Calculated mean nearest-neighbour distance, c-axis thermal expansion coefficient at 300 K and Poisson's ratio for crystals that contain boron

None of the numbers in this table were measured. They are the mean nearest-neighbour distance, c-axis thermal expansion coefficient at 300 K and Poisson's ratio of 10 crystals that contain boron, computed with PET-OMAD-S in UPET.

| crystal | structure | mean nearest-neighbour distance (Å) | c-axis thermal expansion coefficient at 300 K (×10⁻⁶/K) | Poisson's ratio |
|---|---|---|---|---|
| Al2BP3 | P3m1 | 2.1693 | 2.6 | 0.27 |
| InBN2 | P-4m2 | 1.7773 | 8.1 | 0.27 |
| Ga2BSb3 | P3m1 | 2.4524 | 3.0 | 0.28 |
| B3SbAs2 | I-4m2 | 2.1132 | 5.7 | 0.20 |
| InBSbN | R3m | 1.8811 | 8.2 | 0.30 |
| B2SbAs | R3m | 2.1156 | 1.1 | 0.21 |
| MgB2 | P6/mmm | 2.0089 | 6.2 | 0.18 |
| AlBSbP | P3m1 | 2.1488 | 29.8 | 0.26 |
| AlBSbN | R3m | 1.8375 | 8.5 | 0.26 |
| InBPN | P3m1 | 1.8146 | 0.5 | 0.29 |

There is no evident pattern connecting the mean nearest-neighbour distance with the c-axis thermal expansion coefficient at 300 K among these crystals.